**Computed density of states near the Fermi level and Fermi velocity across crystals that contain titanium**

Runs with PBE in CP2K give the density of states near the Fermi level and Fermi velocity of 12 crystals that contain titanium shown below. These calculations use structures relaxed earlier with PBEsol. Mean atomic masses come from the chemical formulas, not from the calculations.

```
crystal           DOS within 0.2 eV of the Fermi level (states/eV per atom)  mean atomic mass (u)  mean Fermi velocity (×10⁵ m/s)
TiCo2W (P4/mmm)                                                        0.97                    87                            3.06
TiRu (WC type)                                                         0.97                    74                            3.81
TiGaCo2 (P4/mmm)                                                       0.72                    59                            2.61
ZrTiN2 (P-6m2)                                                         0.27                    42                            5.36
TiIn (P4/mmm)                                                          0.77                    81                            3.78
TiAu (Pmma)                                                            0.85                   122                            3.20
TiCu2W (P4/mmm)                                                        1.01                    90                            3.41
TiRuCN (P3m1)                                                          0.46                    44                            2.97
HfTiCN (P4/mmm)                                                        0.28                    63                            6.88
TiW3 (Cmmm)                                                            0.77                   150                            4.73
TiNb (Cmmm)                                                            1.64                    70                            3.73
TiVGe2 (Imm2)                                                          0.68                    61                            3.59
```

No clear trend links Fermi velocity to density of states near the Fermi level in this table. With almost equal Fermi velocities (3.78 ×10⁵ m/s and 3.73 ×10⁵ m/s), TiIn and TiNb still differ clearly in density of states near the Fermi level: 0.77 states/eV per atom against 1.64 states/eV per atom. Of all entries, HfTiCN has the highest Fermi velocity, 6.88 ×10⁵ m/s, and TiGaCo2 the lowest, 2.61 ×10⁵ m/s.